**Crystals of space group P3m1 that contain arsenic compared by maximum zone-centre phonon frequency without LO shift and density**

For 16 crystals of space group P3m1 that contain arsenic, the maximum zone-centre phonon frequency without LO shift and density listed here come from calculations with PBEsol, carried out in VASP.

```
crystal       max. phonon at Γ, no LO shift (cm⁻¹)  density (g/cm³)
InBAsN                                       913.9             6.02
AlAsN2                                       846.2             3.94
GaBSbAs                                      711.3             5.93
InBAsP                                       691.3             5.04
AlGa2AsN2                                    641.5             5.22
GaIn3AsN3                                    545.7             6.49
Al2SbAsP2                                    450.8             3.61
Al2InAs2P                                    413.4             4.09
Al5InAs6                                     377.3             4.08
Ga3AsP2                                      365.8             4.58
Ga8As7P                                      358.5             5.18
Ga6Sb2AsP3                                   358.2             4.94
CuAsS2                                       348.8             4.75
LuMgCuAs2                                    319.4             7.02
Ga4In2Sb3As3                                 249.4             5.53
SrZnCdAs2                                    191.7             5.85
```

Comparing the maximum zone-centre phonon frequency without LO shift with the density reveals no obvious pattern among these crystals.

Calculations like these do not establish that every crystal listed can be made, and some exist only as theoretical proposals.